This entry covers 10 crystals that contain copper. Their formation energy, maximum atomic spin moment and mean nearest-neighbour distance come from PBE calculations run in VASP 6.6.1.

| crystal | structure | formation energy (eV/atom) | max. spin moment of an atom (μB) | mean nearest-neighbour distance (Å) |
|---|---|---|---|---|
| RbMnCuN2 | P-4m2 | 0.102 | 2.956 | 2.1914 |
| CoNi2Cu4Pt | P4mm | 0.077 | 1.677 | 2.4805 |
| CoCu7 | Pmmm | 0.065 | 1.510 | 2.5307 |
| MnCu3Sb2 | P4mm | 0.055 | 3.631 | 2.6535 |
| Mn3Zn4Cu | Im-3m | 0.028 | 3.305 | 2.6070 |
| CoCu2SnS4 | C2 | -0.323 | 2.056 | 2.3020 |
| ScFe2CuS4 | P4/mmm | -0.451 | 2.019 | 2.3741 |
| MgCu2O4 | R3m | -1.041 | 0.299 | 1.9525 |
| Cu2GeSnO6 | R3 | -1.073 | 0.645 | 1.9806 |
| MgCu2O3 | Cmc2_1 | -1.123 | 0.577 | 1.9680 |

The largest maximum atomic spin moment belongs to MnCu3Sb2, and the smallest to MgCu2O4. A larger mean nearest-neighbour distance tends to come with a larger maximum atomic spin moment in this table. It does not hold for CoCu7 and RbMnCuN2. Here the crystal with the larger mean nearest-neighbour distance, CoCu7 (2.5307 Å against 2.1914 Å), is also the one whose maximum atomic spin moment is smaller (1.510 μB against 2.956 μB).